# Table of work function, surface energy, density of states near the Fermi level and net spin moment per atom for films that contain iron

Below you will find 9 films that contain iron, each with its work function, surface energy, density of states near the Fermi level and net spin moment per atom as calculated in VASP with LDA.

```
crystal,crystal structure,film,work function (eV),surface energy (J/m²),DOS within 0.2 eV of the Fermi level (states/eV per atom),net moment per atom (μB)
FeCo2Pt(010),C2/m,5.2 Å,4.9,2.742,1.240,1.6
FeCoNi(010),Imm2,7.0 Å,5.1,3.054,1.403,1.5
Fe2Ni3(100),C2/m,3.5 Å,5.0,2.886,1.337,1.5
Fe2B(101),I4/mcm,4.7 Å,4.8,3.525,0.981,1.2
FeNi3(111),Cu3Au type,8.0 Å,5.5,2.544,0.883,1.1
TiFe2(10-10),P6_3/mmc,7.9 Å,4.3,3.235,1.442,0.6
MnFe2Si(110),Heusler,5.8 Å,5.1,2.880,1.160,0.5
NaFeO2(11-20),R-3m,5.7 Å,3.5,1.454,0.516,0.5
Li2FeNiO4(100),I-4m2,5.9 Å,4.5,0.837,0.583,0.4
```

There is a tendency for a higher surface energy to go with a higher density of states near the Fermi level. It is a tendency, not a strict rule. The tendency does not hold for Fe2B(101) and Fe2Ni3(100). Although Fe2B(101) has a higher surface energy (3.525 J/m² against 2.886 J/m²), its density of states near the Fermi level (0.981 states/eV per atom) is lower than that of Fe2Ni3(100) (1.337 states/eV per atom). The surface energy is highest for Fe2B(101) (3.525 J/m²) and lowest for Li2FeNiO4(100) (0.837 J/m²).